Listed below are the mean nearest-neighbour distance, density, Drude plasma energy and product of resistivity and mean free path of 9 crystals of space group P4/mmm. All values were calculated with PBEsol using VASP.

```
crystal,mean nearest-neighbour distance (Å),density (g/cm³),Drude plasma energy (eV),resistivity × mean free path (×10⁻¹⁶ Ω m²)
Al2CoRu,2.505,7.22,5.165,9.776
TaNbSi4,2.667,7.40,5.415,12.946
BaPd2As2,2.721,7.90,4.087,21.128
Nb3In,2.846,8.93,4.013,14.624
Ti2PtRh,2.692,10.95,5.716,6.290
TaCu2Rh,2.618,12.58,4.707,8.100
TaMo,2.757,14.02,6.878,7.765
NiIr,2.569,16.95,7.265,4.863
NiPt2Os,2.675,19.42,6.792,5.029
```

The highest Drude plasma energy in the table is found for NiIr (7.265 eV), the lowest for Nb3In (4.013 eV). A tendency is seen for the product of resistivity and mean free path to be smaller in crystals whose Drude plasma energy is higher. TaNbSi4 does not follow this tendency. Compared with TaCu2Rh, it has the higher Drude plasma energy (5.415 eV against 4.707 eV), but the larger product of resistivity and mean free path (12.946 ×10⁻¹⁶ Ω m² against 8.100 ×10⁻¹⁶ Ω m²).